## Results for crystals that contain aluminium: density of states near the Fermi level and Fermi velocity

In the table that follows, 15 crystals that contain aluminium are listed together with their density of states near the Fermi level and Fermi velocity. These values were not measured but calculated, with PBE in FLEUR. The calculations started from structures that had already been relaxed with r2SCAN. The column with the mean atomic mass did not come from the calculations but from the formulas.

```
crystal           mean atomic mass (u)  DOS within 0.2 eV of the Fermi level (states/eV per atom)  mean Fermi velocity (×10⁵ m/s)
Ti2AlCu (Cmmm)                   46.57                                                      1.048                           2.982
Ti2AlCu (I4/mmm)                 46.57                                                      1.166                           3.116
AlWCO (P3m1)                     59.71                                                      0.435                           3.157
TiAl (P4/mmm)                    37.42                                                      0.897                           3.724
AlMo3 (Immm)                     78.71                                                      0.758                           3.748
AlWCN (P3m1)                     59.21                                                      0.239                           3.976
AlWMo2 (P2/m)                   100.68                                                      0.692                           4.098
AlRu (R-3m)                      64.03                                                      0.722                           4.326
TiAl3 (I4/mmm)                   32.20                                                      0.433                           4.628
LiAl (Fd-3m)                     16.96                                                      0.177                           5.507
AlW (Cmmm)                      105.41                                                      0.452                           6.957
InAlSb2 (Amm2)                   96.33                                                      0.458                           7.199
AlNi (CsCl type)                 42.84                                                      0.411                           7.378
AlAg (R-3m)                      67.43                                                      0.343                           9.434
GaAlSb2 (C222)                   85.06                                                      0.368                          10.207
```

Crystals with a higher density of states near the Fermi level tended to have a lower Fermi velocity. An exception was found in InAlSb2 and AlWCN. Although the density of states near the Fermi level was higher for InAlSb2 (0.458 states/eV per atom) than for AlWCN (0.239 states/eV per atom), the Fermi velocity of InAlSb2 was higher: 7.199 ×10⁵ m/s against 3.976 ×10⁵ m/s. The density of states near the Fermi level ranged from 0.177 states/eV per atom for LiAl to 1.166 states/eV per atom for Ti2AlCu (I4/mmm).